The table lists the band gaps of 6 crystals of space group Cmmm, which we calculate with revTPSS in VASP 6.6.1. Before these calculations, we relax the crystal structures with r2SCAN. We take the mean atomic mass directly from the formula, not from the calculations.

```
crystal	mean atomic mass (u)	band gap (eV)
Mg3ZnO4	25.3	3.47
Ca3ZnO4	31.2	2.99
Sr3ZnO4	49.0	1.96
LaWB4	61.0	0.00
ZrSnTe4	120.1	0.00
NbVO4	34.6	0.00
```

In most cases a larger band gap comes with a lower mean atomic mass. A case that does not fit is the comparison of Sr3ZnO4 (band gap 1.96 eV, mean atomic mass 49.0 u) with NbVO4 (band gap 0.00 eV, mean atomic mass 34.6 u), where the larger band gap is accompanied by a higher mean atomic mass.

Averaging over the 3 crystals that contain zinc, we obtain a band gap of 2.81 eV. The remaining crystals average 0.00 eV. Along the series Mg3ZnO4 3.47 eV, Ca3ZnO4 2.99 eV, Sr3ZnO4 1.96 eV, where only one element moves down its group, the band gap falls at each step.